**Computed substitution energy, maximum atomic spin moment and maximum gap near the Fermi level for point defects in crystals that contain tin**

The substitution energy, maximum atomic spin moment and maximum gap near the Fermi level reported here for 6 point defects in crystals that contain tin are calculated values. They were obtained with the unnamed plane-wave code, using r2SCAN+D3(BJ).

```
crystal,crystal structure,defect,substitution energy (eV),max. spin moment of an atom (μB),max. gap near the Fermi level (eV)
HfSnS4,P-3m1,"V-doped, cell of 24 atoms",-0.57,1.071,0.3
Pt2Sn3S10,C2/m,"As-doped, cell of 45 atoms",2.25,0.328,0.9
SnS2,P6_3mc,"Cu-doped, cell of 24 atoms",2.85,0.269,0.6
Mg2SiSnO6,R3,"B-doped, cell of 40 atoms",4.60,0.234,3.8
Sn4Se7S,P3m1,"Sb-doped, cell of 36 atoms",1.92,0.204,0.2
CdSn2O3,C2/m,"N-doped, cell of 36 atoms",3.64,0.119,0.6
```

- Where the maximum gap near the Fermi level is larger, the substitution energy is mostly higher too.
- An exception to this trend is As-doped Pt2Sn3S10: its maximum gap near the Fermi level is larger than that of N-doped CdSn2O3 (0.9 eV vs 0.6 eV), yet its substitution energy is lower (2.25 eV vs 3.64 eV).
- With 4.60 eV, B-doped Mg2SiSnO6 has the highest substitution energy of all crystals in the table, whereas the substitution energy of V-doped HfSnS4 is lowest, at −0.57 eV.

Defect energies are reported for neutral defects, with atoms exchanged with the pure elements.